For 15 point defects in crystals that contain titanium, the substitution energy, change in volume per atom and distance to the site's neighbours listed here come from calculations with MACE-MPA-0, carried out in MACE.

| crystal | crystal structure | defect | substitution energy (eV) | change in volume (%) | mean distance to neighbours (Å) |
|---|---|---|---|---|---|
| TiCdAg2O4 | P-3m1 | Zr-doped, cell of 32 atoms | -0.74 | 2.8 | 2.15 |
| Ba2HfTiO6 | Fm-3m | Sr-doped, cell of 40 atoms | -0.13 | -0.7 | 2.87 |
| ZrTiSi4 | Amm2 | As-doped, cell of 30 atoms | 0.06 | 0.6 | 2.79 |
| TiCr2 | cubic Laves | Mo-doped, cell of 24 atoms | 0.31 | 1.2 | 2.52 |
| HfTi2C3 | P-3m1 | Zr-doped, cell of 24 atoms | 0.42 | 0.4 | 2.30 |
| Ti3InN4 | Pm-3m | S-doped, cell of 32 atoms | 0.76 | 3.0 | 2.42 |
| TiNbInC | P-6m2 | B-doped, cell of 32 atoms | 0.79 | 0.5 | 2.23 |
| Hf3TiN4 | Pmmm | Nb-doped, cell of 32 atoms | 1.46 | -0.2 | 2.28 |
| Ti2Si3Ge | P2 | Bi-doped, cell of 36 atoms | 1.95 | 1.9 | 2.81 |
| TiSiC2 | P3m1 | In-doped, cell of 36 atoms | 2.87 | 1.1 | 2.21 |
| TiTaC2 | R-3m | Mn-doped, cell of 28 atoms | 3.05 | -0.7 | 2.17 |
| TiO2 | I4_1/amd | Mg-doped, cell of 30 atoms | 4.23 | -0.4 | 2.06 |
| TiZn2O4 | P4_322 | Sb-doped, cell of 28 atoms | 5.14 | 2.5 | 2.04 |
| Sr2TiTaO6 | P4/mmm | Sn-doped, cell of 40 atoms | 5.22 | 1.4 | 2.05 |
| TiSi2O6 | C222 | Bi-doped, cell of 36 atoms | 7.35 | 2.5 | 2.15 |

The distance to the site's neighbours spans a range from 2.04 Å for Sb-doped TiZn2O4 up to 2.87 Å for Sr-doped Ba2HfTiO6. There is a general trend linking the two properties. Crystals whose distance to the site's neighbours is larger mostly have a substitution energy that is lower. The trend does not always hold. Bi-doped Ti2Si3Ge has a larger distance to the site's neighbours than Zr-doped TiCdAg2O4 (2.81 Å against 2.15 Å), yet its substitution energy is higher: 1.95 eV compared with -0.74 eV. Mn-doped TiTaC2 and Bi-doped TiSi2O6 are almost identical in distance to the site's neighbours, at 2.17 Å and 2.15 Å, yet their substitution energy differs clearly: 3.05 eV against 7.35 eV. All defects are taken as neutral, with energies given for atoms exchanged with the pure elements.